**Crystals of space group P4/mmm compared by elastic constant C13, formation energy and elastic constant C11**

Calculated values of elastic constant C13, formation energy and elastic constant C11 for 8 crystals of space group P4/mmm are collected in the table. The calculations used PBE in Quantum ESPRESSO.

\begin{tabular}{lrrr}
\hline
crystal & C13 (GPa) & formation energy (eV/atom) & C11 (GPa) \\
\hline
CuAu & 130.77 & -0.053 & 197.78 \\
TiAl5CoW & 83.55 & -0.174 & 191.21 \\
Al2RhIr & 168.47 & -1.002 & 309.41 \\
ZrTiPb2O6 & 101.52 & -2.327 & 278.29 \\
Sr2ZrPbO6 & 66.96 & -2.430 & 222.13 \\
Ba2ZrPbO6 & 70.21 & -2.448 & 226.62 \\
YHF2 & 6.56 & -2.854 & 199.77 \\
SrCaF4 & 40.08 & -3.921 & 113.19 \\
\hline
\end{tabular}

As a rule, a higher formation energy goes with a higher elastic constant C13 in this table. Compare CuAu with Al2RhIr: CuAu has the higher formation energy, -0.053 eV/atom against -1.002 eV/atom, and still its elastic constant C13 (130.77 GPa) is lower than that of Al2RhIr (168.47 GPa).